### Band gaps of crystals of three elements

For 15 crystals of three elements, the band gaps were calculated with RS-DDH, using the unnamed code. The results are gathered in the table below. The crystal structures were relaxed beforehand with r2SCAN, a different method from the one used for these values. The column with the mean atomic mass is not calculated. Its values follow from the formula of each crystal.

```
crystal                    mean atomic mass (u)  band gap (eV)
CaTiO3 (R-3)                                 27          6.015
MgGeO3 (Cmcm)                                29          5.686
SrMgO2 (Cmcm)                                36          6.330
SrTiO3 (R-3)                                 37          6.020
NbGaO4 (C2/m)                                38          5.789
NbInO4 (P2/c)                                45          5.206
YCuO2 (R-3m)                                 46          4.396
SrZnO2 (Cmcm)                                46          4.546
BaTiO3 (Amm2)                                47          4.014
BaSrO4 (Cmmm)                                48          5.479
Ag3PO4 (R3c)                                 52          2.669
InCuO2 (R-3m)                                53          2.027
Ag3AsO4 (R3c)                                58          1.800
BaSnO3 (cubic perovskite)                    61          3.051
AuBS2 (I-42d)                                68          2.244
```

Among the crystals in the table, SrMgO2 has the largest band gap (6.330 eV), and Ag3AsO4 has the smallest band gap (1.800 eV). The band gap and the mean atomic mass tend to move in opposite directions: where the band gap is larger, the mean atomic mass is mostly lower. An exception is BaSrO4. Its band gap (5.479 eV) is larger than that of YCuO2 (4.396 eV), while its mean atomic mass (48 u) is higher than that of YCuO2 (46 u). The tendency does not hold for SrMgO2 and CaTiO3 either. Of the two, SrMgO2 has the larger band gap, 6.330 eV against 6.015 eV for CaTiO3, while its mean atomic mass, 36 u, is higher than the 27 u found for CaTiO3. If we take the 4 crystals that contain strontium, their mean band gap is 5.594 eV. For the remaining crystals it is 3.900 eV.